**The in-plane Young's modulus and electron affinity of sheets that contain phosphorus**

Below are 6 sheets that contain phosphorus. For each, the in-plane Young's modulus and electron affinity were calculated. The calculations used LDA in CP2K 2026.2.

| crystal | in-plane Young's modulus (N/m) | electron affinity (eV) |
|---|---|---|
| BP | 141 | 4.58 |
| GeSnPI | 67 | 4.40 |
| B4P3N | 158 | 4.10 |
| AlBP2 | 86 | 3.84 |
| B2PN | 183 | 3.51 |
| B4PN3 | 218 | 2.76 |

For B4PN3, the in-plane Young's modulus is 218 N/m. No other crystal here reaches that. At the other end stands GeSnPI, with 67 N/m. In most pairs of crystals, the one with the higher in-plane Young's modulus has the smaller electron affinity. Check BP and GeSnPI for yourself. BP has the higher in-plane Young's modulus (141 N/m, against 67 N/m for GeSnPI), yet its electron affinity (4.58 eV) is larger than that of GeSnPI (4.40 eV). Averaged over the 3 crystals that contain nitrogen, the in-plane Young's modulus is 186 N/m. Averaged over the others, it is 98 N/m.